This table summarises the density of states near the Fermi level and Fermi velocity of 7 crystals that contain rhodium. The values are not measured but were calculated with PBEsol in FLEUR. It should be kept in mind that the mean atomic mass is determined by the formula, not by the calculations.

| crystal | structure | DOS within 0.2 eV of the Fermi level (states/eV per atom) | mean Fermi velocity (×10⁵ m/s) | mean atomic mass (u) |
|---|---|---|---|---|
| Al2RhOs | Heusler | 0.3 | 7.989 | 86.8 |
| Al2NiRh | P4/mmm | 0.4 | 4.802 | 53.9 |
| RhRu | P-3m1 | 1.0 | 4.602 | 102.0 |
| Al2RhIr | P4/mmm | 0.3 | 4.518 | 87.3 |
| Co2RhIr | R-3m | 1.4 | 3.539 | 103.2 |
| Cu2Rh | Immm | 1.1 | 3.074 | 76.7 |
| Ni2AgRh | P3m1 | 1.5 | 2.126 | 82.0 |

Crystals with a higher density of states near the Fermi level tend, on the whole, to have a lower Fermi velocity. One departure concerns Al2NiRh and Al2RhIr. With a density of states near the Fermi level of 0.4 states/eV per atom, Al2NiRh exceeds Al2RhIr (0.3 states/eV per atom), while its Fermi velocity, at 4.802 ×10⁵ m/s, is higher than that of Al2RhIr, at 4.518 ×10⁵ m/s.